# Band gaps of crystals that contain silicon

For 15 crystals that contain silicon, band gaps were computed at the PBE0@PBE level with GPAW, as listed below. The crystal structures had been relaxed with PBE before these calculations. The mean atomic mass is not a calculated result. It follows from the formula.

| crystal | structure | band gap (eV) | mean atomic mass (u) |
|---|---|---|---|
| Si2Ge | C2/m | 1.667 | 42.9 |
| Si3Sn | Pmn2_1 | 1.369 | 50.7 |
| KSi3P3 | Pnma | 2.320 | 30.9 |
| SiO2 | Cc | 8.146 | 20.0 |
| SiGeO4 | Fmmm | 6.561 | 27.5 |
| SiO2 | P2_1 | 8.026 | 20.0 |
| SiC | R-3m | 1.854 | 20.0 |
| CdSiGeSnO7 | P1 | 4.580 | 40.3 |
| SiO2 | P3_121 | 8.294 | 20.0 |
| Si2Sn | Imm2 | 1.414 | 58.3 |
| SiGeSn2O8 | Imm2 | 3.881 | 38.8 |
| Si2Sn | C2/m | 1.333 | 58.3 |
| SiO2 | P6_422 | 8.139 | 20.0 |
| HfSi3O8 | P2/m | 4.454 | 32.6 |
| Si3Ge3N8 | P-6 | 5.247 | 29.6 |

Crystals with a higher mean atomic mass mostly have a smaller band gap. Counterexample: CdSiGeSnO7, mean atomic mass 40.3 u, band gap 4.580 eV, against SiC, mean atomic mass 20.0 u, band gap 1.854 eV. The mean atomic mass is higher for CdSiGeSnO7, the band gap larger. Averaged over the 8 crystals that contain oxygen, the band gap is 6.510 eV. The remaining entries average 2.172 eV.